**Data: maximum gap near the Fermi level, distance to the site's neighbours and maximum atomic spin moment of point defects in crystals that contain lithium**

The table lists maximum gap near the Fermi level, distance to the site's neighbours and maximum atomic spin moment for 10 point defects in crystals that contain lithium, calculated with r2SCAN in VASP 6.6.1.

```
crystal     crystal structure                      defect  max. gap near the Fermi level (eV)  mean distance to neighbours (Å)  max. spin moment of an atom (μB)
Li3NbS4                 P-43m                    6.25% As                                2.03                             2.70                               0.3
CsLi3S2                 P-3m1  As-doped, cell of 36 atoms                                1.96                             2.47                               0.4
LiZnPS4                   I-4  Sn-doped, cell of 35 atoms                                3.13                             2.38                               0.1
LiCrO2                   R-3m   P-doped, cell of 28 atoms                                1.27                             2.30                               2.9
Li2Ti6O13                C2/m                     3.85% N                                1.83                             2.12                               0.5
Li2NbMn3O8               C2/m  Mg-doped, cell of 28 atoms                                1.13                             2.08                               3.6
LiO                  P6_3/mmc  Fe-doped, cell of 72 atoms                                0.92                             2.03                               3.4
LiNbO3                    R3c  Ga-doped, cell of 40 atoms                                2.74                             1.98                               0.5
LiH                 rock salt                     3.7% Ni                                0.88                             1.80                               0.8
LiC                      Immm   P-doped, cell of 32 atoms                                2.57                             1.62                               0.2
```

Crystals with a larger maximum atomic spin moment mostly have a smaller maximum gap near the Fermi level. One exception: Mg-doped Li2NbMn3O8, with maximum atomic spin moment 3.6 μB, has a maximum gap near the Fermi level of 1.13 eV, while LiH with 3.7% Ni, with maximum atomic spin moment 0.8 μB, has 0.88 eV. So Mg-doped Li2NbMn3O8 has the larger maximum atomic spin moment but its maximum gap near the Fermi level is larger.

The same departure occurs for Ga-doped LiNbO3 relative to Li3NbS4 with 6.25% As: with maximum atomic spin moment at 0.5 μB against 0.3 μB, the maximum gap near the Fermi level of Ga-doped LiNbO3 is larger, at 2.74 eV against 2.03 eV. Maximum gap near the Fermi level ranges from 0.88 eV for LiH with 3.7% Ni to 3.13 eV for Sn-doped LiZnPS4.